Calculated minimum optical phonon frequency and maximum zone-centre phonon frequency without LO shift of crystals of three elements

The following table collects minimum optical phonon frequency and maximum zone-centre phonon frequency without LO shift for 9 crystals of three elements. These are calculated values, obtained with SevenNet-l3i5 using SevenNet.

```
crystal   structure  min. optical phonon at Γ (cm⁻¹)  max. phonon at Γ, no LO shift (cm⁻¹)
Li2GaPd       F-43m                            118.5                                   378
Ti2TaN3        Immm                             86.4                                   517
CrAgTe2         R3m                             55.6                                   197
Hg2TeSe         R3m                             19.9                                   150
Sr2SbCl      P4/mmm                             17.2                                   185
NbAl4Mo        F222                            -34.5                                   344
Y6MgAg        P-6m2                            -77.1                                   151
Ge2SnO6        C222                           -112.6                                   958
Nb2Pb4O9      P-3m1                           -150.4                                   800
```

The minimum optical phonon frequency ranges from -150.4 cm⁻¹ for Nb2Pb4O9 to 118.5 cm⁻¹ for Li2GaPd. If we compare the maximum zone-centre phonon frequency without LO shift with the minimum optical phonon frequency, no clear pattern appears in this set of crystals.

The table gives the phonon frequencies of the structure. Negative values here are imaginary frequencies, which indicate that the structure is not stable in this arrangement.